We ran SevenNet-0 calculations in SevenNet 0.13.0 on 16 crystals that contain lutetium, and what you see in the table are the resulting density, formation energy and volume per atom. The mean atomic mass is set by the formula alone, and the calculations don't enter into it.

```
crystal    structure  density (g/cm³)  mean atomic mass (u)  formation energy (eV/atom)  volume per atom (Å³)
LuNi2B2C      I4/mmm             8.54                 54.33                       -0.56                10.566
LuAl2BiO6         R3             8.23                 53.39                       -2.71                10.774
LuGaO3        I4/mcm             8.90                 58.54                       -2.61                10.916
LuTaO4        I4_1md             8.98                 69.99                       -3.28                12.938
La2LuAlO6     P4/mmm             7.31                 57.58                       -3.24                13.084
LuNi5         P6/mmm             9.83                 78.07                       -0.35                13.189
LuYO3          P-3m1             7.80                 62.37                       -3.57                13.286
LuPb2AsO6     P4/mmm             9.17                 76.03                       -1.65                13.772
Lu3YO6            R3             8.05                 70.98                       -3.59                14.649
LuMn4Al8      I4/mmm             5.20                 46.97                       -0.36                15.007
LaLu2YO6       P-3m1             7.19                 67.38                       -3.59                15.560
LuInCu2      Heusler             9.82                104.22                       -0.33                17.620
Lu2MgGa      Heusler             7.94                110.99                       -0.31                23.224
LuAuSn        P6_3mc            11.61                163.55                       -0.77                23.393
Lu4CdPd        F-43m            10.10                153.12                       -0.48                25.182
PrLuSn6       P4/mmm             8.00                128.52                       -0.44                26.688
```

For volume per atom, the two ends are PrLuSn6 at 26.688 Å³ and LuNi2B2C at 10.566 Å³. There's a tendency here. Where the mean atomic mass is higher, the volume per atom is usually larger as well. Not every crystal fits, though. LuTaO4 has a mean atomic mass of 69.99 u against 46.97 u for LuMn4Al8, but its volume per atom, at 12.938 Å³, is smaller than the 15.007 Å³ of LuMn4Al8. For the volume per atom, the 8 crystals that contain oxygen give a mean of 13.122 Å³, and all the others a mean of 19.359 Å³.